The table lists the formation energy, lattice parameter a and density of 8 crystals of space group R3 that contain oxygen. All values were calculated with SevenNet-0+D3(BJ) in SevenNet.

| crystal | formation energy (eV/atom) | a (Å) | density (g/cm³) |
|---|---|---|---|
| Al3InO6 | -2.7157 | 4.971 | 5.090 |
| KLiTaNbO6 | -2.6008 | 5.556 | 5.520 |
| AlGa3O6 | -2.2361 | 4.969 | 5.767 |
| Li2TaNbO6 | -2.6707 | 5.153 | 5.978 |
| ScIn3O6 | -2.1558 | 5.503 | 6.327 |
| MgCdSn2O6 | -1.8889 | 5.426 | 6.339 |
| AlGaIn2O6 | -2.0699 | 5.201 | 6.356 |
| HfZn2SnO6 | -2.1398 | 5.346 | 7.453 |

The formation energy ranges from -2.7157 eV/atom for Al3InO6 to -1.8889 eV/atom for MgCdSn2O6. On the whole, the formation energy is higher in crystals whose density is higher. The trend is not without exceptions. HfZn2SnO6 is an exception. Its density is higher than that of MgCdSn2O6 (7.453 g/cm³ against 6.339 g/cm³). Yet its formation energy, -2.1398 eV/atom, is lower than that of MgCdSn2O6, -1.8889 eV/atom.